**Substitution energy and distance to the site's neighbours across point defects in crystals that contain germanium**

Here is a table of 9 point defects in crystals that contain germanium with their substitution energy and distance to the site's neighbours, all calculated with SevenNet-l3i5+D3(BJ) in SevenNet.

```
crystal    crystal structure                      defect  substitution energy (eV)  mean distance to neighbours (Å)
Ge                  P6_3/mmc  Si-doped, cell of 36 atoms                     0.024                            2.403
Ge3N4                   P31c   C-doped, cell of 28 atoms                     2.596                            1.866
Ge2SiN4                I-42d  Sb-doped, cell of 28 atoms                     2.522                            2.055
GeSn3O8                 Immm  Bi-doped, cell of 24 atoms                     2.691                            2.177
Si5GeN8                   Pm  Al-doped, cell of 28 atoms                     1.520                            1.824
Y2SiGeO7                  Cm  Cl-doped, cell of 33 atoms                     3.770                            2.133
GeSnO4               P-42_1m  In-doped, cell of 24 atoms                     2.017                            2.131
ZrGe3O8                 Immm  Nb-doped, cell of 24 atoms                    −2.221                            2.027
MgZnGe2O6                 R3   F-doped, cell of 40 atoms                     0.265                            2.120
```

In this table there is no clear relation between the distance to the site's neighbours and the substitution energy. Cl-doped Y2SiGeO7 has the highest substitution energy, at 3.770 eV, while Nb-doped ZrGe3O8 has the lowest, at −2.221 eV. The mean substitution energy is 2.604 eV for the 3 crystals that contain silicon and 0.895 eV for all the others.